## Crystals that contain indium: calculated densities of states near the Fermi level

This table collects WC results for the densities of states near the Fermi level of 11 crystals that contain indium. I performed the calculations with GPAW 26.7.0. For the crystal structures, I relied on a prior relaxation performed with PBE. The column of mean atomic masses reflects only the composition given by each formula, not the calculations.

| crystal | structure | DOS within 0.2 eV of the Fermi level (states/eV per atom) | mean atomic mass (u) |
|---|---|---|---|
| In2Ni3Sn2 | C2/m | 0.606 | 91.88 |
| InNiAg | P6_3/mmc | 0.535 | 93.79 |
| InNiCu | P6_3/mmc | 0.484 | 79.02 |
| ZrHfIn2Si2 | P-3m1 | 0.752 | 92.59 |
| Zr2InAu2 | P4/mbm | 0.620 | 138.24 |
| GaInSbN | P3m1 | 0.276 | 80.08 |
| Y4InPd4Bi | P4/m | 0.640 | 110.51 |
| BaInNi2Ge | I4mm | 0.570 | 88.43 |
| InNi2Sb | Immm | 0.560 | 88.49 |
| GaInBAs3 | P3m1 | 0.055 | 70.02 |
| InAlSb2 | R-3m | 0.608 | 96.33 |

- In general, the mean atomic mass is higher where the density of states near the Fermi level is higher, although the trend is not strict.
- An exception is found for In2Ni3Sn2 and InNiAg: the density of states near the Fermi level of In2Ni3Sn2 is higher (0.606 states/eV per atom against 0.535 states/eV per atom), yet its mean atomic mass is lower (91.88 u against 93.79 u).
- A nearly identical density of states near the Fermi level (0.620 states/eV per atom for Zr2InAu2, 0.608 states/eV per atom for InAlSb2) does not imply a similar mean atomic mass: the values are 138.24 u and 96.33 u.
- At the upper end of the density of states near the Fermi level values lies ZrHfIn2Si2 with 0.752 states/eV per atom. At the lower end lies GaInBAs3 with 0.055 states/eV per atom.